Using Quantum ESPRESSO with LDA, the surface energy, density of states near the Fermi level, work function and net spin moment per atom were calculated for 16 films that contain nickel, and the results are collected below.

```
crystal         crystal structure    film  surface energy (J/m²)  DOS within 0.2 eV of the Fermi level (states/eV per atom)  work function (eV)  net moment per atom (μB)
FeNiB2(010)                  Amm2   8.4 Å                   3.54                                                        0.6                 5.2                     0.180
MnFe2Ni(110)               P4/mmm   3.4 Å                   3.54                                                        1.6                 4.9                     2.222
Fe2CoNiB2(110)               Fmm2   5.3 Å                   3.13                                                        0.9                 5.0                     0.844
Ni6Pt(100)                   C2/m   5.0 Å                   2.99                                                        1.8                 5.0                     0.648
FeNi4(001)                   Immm   6.1 Å                   2.98                                                        1.7                 5.0                     1.024
Fe3CoNiPd(010)               Amm2   7.1 Å                   2.77                                                        1.1                 5.0                     1.814
NiPt(11-20)                  R-3m   6.7 Å                   2.60                                                        1.7                 5.2                     0.500
Ni2Pt(100)                 I4/mmm   5.3 Å                   2.58                                                        1.9                 5.5                     0.663
FeNi3(111)             Cu3Au type   8.0 Å                   2.58                                                        0.8                 5.5                     1.161
Ni5Pd2(100)                  C2/m  12.5 Å                   2.48                                                        1.7                 5.2                     0.572
MnNiP(010)                   Pnma   3.4 Å                   2.36                                                        0.9                 5.0                     1.006
FeNi2Pt(110)                 Pmmm   8.3 Å                   2.26                                                        1.1                 5.5                     1.111
NiPd(10-10)                  R-3m   4.6 Å                   2.25                                                        1.7                 5.3                     0.578
CoNi2Pd3(100)                C2/m   6.4 Å                   1.90                                                        1.4                 5.4                     0.741
MnNi2Sb(110)              Heusler   4.2 Å                   1.36                                                        0.8                 4.7                     1.111
CdNiO2(11-20)                P3m1   8.1 Å                   0.66                                                        0.6                 4.9                     0.495
```

No clear relation between work function and net spin moment per atom is evident in this table. Separating the table into the 3 crystals that contain manganese and the rest gives mean values of net spin moment per atom of 1.446 μB and 0.795 μB, respectively. In terms of net spin moment per atom, MnFe2Ni(110) (2.222 μB) and FeNiB2(010) (0.180 μB) mark the two ends of the range.